Values of maximum atomic spin moments for crystals that contain hafnium

With PBEsol+U in VASP 6.6.1, the maximum atomic spin moments were calculated for 8 crystals that contain hafnium, and the table collects the results. The calculations start from structures relaxed earlier with PBEsol. Unlike the other columns, the mean atomic mass is fixed by the formula alone.

```
crystal    structure  mean atomic mass (u)  max. spin moment of an atom (μB)
HfVO4          P-4m2                 48.90                             1.083
HfV2WO8         Cmm2                 49.35                             1.827
EuHfAgWO6      F-43m                 71.82                             6.734
NaEuHfWO6      F-43m                 63.33                             6.737
HfV3O8          Pmmm                 38.28                             1.078
HfTi2WO8        Cmm2                 48.84                             0.691
HfVO4         P2_1/c                 48.90                             1.011
HfVSe4        P2_1/c                 90.89                             1.779
```

The maximum atomic spin moment and the mean atomic mass tend to increase together across the table. An exception is NaEuHfWO6: its maximum atomic spin moment is larger than that of HfVSe4 (6.737 μB against 1.779 μB), yet its mean atomic mass is lower (63.33 u against 90.89 u). No crystal in the table exceeds the maximum atomic spin moment of NaEuHfWO6 (6.737 μB), and none falls below that of HfTi2WO8 (0.691 μB).